### The electron affinity and band gap of films that contain nitrogen

Using GPAW 26.7.0 and WC, we calculated the electron affinity and band gap for 9 films that contain nitrogen, and the table shows the results. These calculations start from structures that had already been relaxed with another method, PBE.

| crystal | crystal structure | film | electron affinity (eV) | band gap (eV) |
|---|---|---|---|---|
| Ga3AlN4(11-20) | P3m1 | 6.4 Å | 4.0 | 2.0 |
| TaNO(010) | P2_1/c | 5.1 Å | 2.6 | 0.8 |
| Ge3N4(0001) | P6_3/m | 7.8 Å | 5.3 | 0.7 |
| Ga2AsN(11-20) | P3m1 | 7.3 Å | 4.4 | 0.6 |
| AlGaPN(11-20) | R3m | 7.1 Å | 4.5 | 0.9 |
| In2PN(11-20) | P3m1 | 5.8 Å | 4.6 | 0.5 |
| GaN(110) | zinc blende | 6.4 Å | 4.3 | 1.6 |
| B2PN(11-20) | R3m | 8.7 Å | 4.7 | 0.2 |
| LiYNCl(11-20) | R3m | 7.0 Å | 1.7 | 2.0 |

A larger band gap mostly comes with a smaller electron affinity. Ge3N4(0001) and In2PN(11-20) go against this trend. Ge3N4(0001) has the larger band gap (0.7 eV against 0.5 eV), yet its electron affinity is larger, at 5.3 eV against 4.6 eV. No crystal in the table exceeds the electron affinity of Ge3N4(0001), at 5.3 eV, and none falls below that of LiYNCl(11-20), at 1.7 eV.